Below are the electron affinity, minimum direct gap and ionisation energy of 10 films that contain phosphorus. All values come from calculations with PBEsol in VASP 6.6.1.

| crystal | crystal structure | film | electron affinity (eV) | minimum direct gap (eV) | ionisation energy (eV) |
|---|---|---|---|---|---|
| AlPO4(100) | I-4 | 7.6 Å | 4.710 | 3.72 | 8.43 |
| NbPO5(100) | P4/nmm | 16.1 Å | 5.272 | 2.60 | 7.66 |
| GaPN2O(010) | Cm | 17.6 Å | 4.299 | 3.13 | 7.21 |
| Al5As3P2(010) | Cm | 7.9 Å | 4.398 | 1.38 | 5.54 |
| AlGa4AsP4(11-20) | R3m | 5.8 Å | 5.080 | 0.45 | 5.38 |
| In3AsPN(11-20) | P3m1 | 4.0 Å | 3.831 | 1.56 | 5.36 |
| AlGa2AsP2(010) | Imm2 | 7.8 Å | 4.284 | 1.53 | 5.32 |
| InP(110) | zinc blende | 22.9 Å | 4.288 | 0.87 | 5.16 |
| Ga5SbP4(100) | I-4m2 | 7.9 Å | 4.173 | 0.72 | 4.64 |
| La5As4P(100) | Immm | 4.3 Å | 2.595 | 0.96 | 3.52 |

The largest minimum direct gap in the table belongs to AlPO4(100) (3.72 eV), the smallest to AlGa4AsP4(11-20) (0.45 eV). In general, a larger minimum direct gap goes with a higher ionisation energy in this table. The tendency does not hold for La5As4P(100) and AlGa4AsP4(11-20). Of the two, La5As4P(100) has the larger minimum direct gap (0.96 eV against 0.45 eV), while its ionisation energy is lower: 3.52 eV against 5.38 eV. Of the entries, 3 contain oxygen, and their mean minimum direct gap is 3.15 eV, compared with 1.07 eV for the remaining crystals.